### Calculated volume per atom and density across crystals that contain manganese

We calculated the volume per atom and density of 11 crystals that contain manganese. The method was PET-MAD-S 1.6, and the program was UPET. The results fill the table below.

```
crystal,volume per atom (Å³),density (g/cm³)
Mn3Ir (P6_3/mmc),11.49,12.90
Mn2WSn (Heusler),13.85,12.36
HfMn2 (P6_3/mmc),13.76,11.60
MnCo (WC type),10.17,9.30
NbMn (R-3m),14.79,8.30
MnBiO4 (Cmcm),11.43,7.94
Mn2B (I4/mcm),8.65,7.72
VMn (CsCl type),11.70,7.51
MnRuP2 (P2_1/m),12.19,7.43
Mn5Si3 (P6_3/mcm),10.88,6.85
VMnP2 (Pmn2_1),12.19,5.72
```

Knowing the volume per atom of a crystal in this table tells you little about its density. Here is how density works. Mean atomic mass goes on top, volume per atom on the bottom. With u and Å³ as units, the ratio times 1.6605 is the density in g/cm³.